**Band gap and ionisation energy across films that contain arsenic**

Here are 7 films that contain arsenic, each with its band gap and ionisation energy. The numbers come from calculations with PBEsol+D3(BJ), run in VASP. Before these calculations, the structures had already been relaxed with r2SCAN.

| crystal | crystal structure | film | band gap (eV) | ionisation energy (eV) |
|---|---|---|---|---|
| AlGa2Sb2As(100) | Imm2 | 8.6 Å | 0.47 | 4.69 |
| Al2GaAs3(11-20) | P3m1 | 4.0 Å | 1.81 | 5.55 |
| Al4GaAs5(010) | Cm | 8.0 Å | 1.10 | 5.32 |
| CdSnAs2(110) | I-42d | 4.3 Å | 1.07 | 5.31 |
| AlGa4As5(010) | Cm | 8.1 Å | 1.00 | 5.07 |
| Ga2InSbAs2(100) | Imm2 | 4.2 Å | 1.24 | 5.05 |
| BeSnAs2(110) | I-42d | 15.8 Å | 0.32 | 4.90 |

At the top of the ionisation energy scale sits Al2GaAs3(11-20), with 5.55 eV. At the bottom sits AlGa2Sb2As(100), with 4.69 eV. Look down the table, and a pattern appears. A higher ionisation energy generally goes with a larger band gap. CdSnAs2(110) and Ga2InSbAs2(100) break the pattern. The ionisation energy of CdSnAs2(110), 5.31 eV, is higher than the 5.05 eV of Ga2InSbAs2(100). Even so, its band gap is smaller: 1.07 eV against 1.24 eV.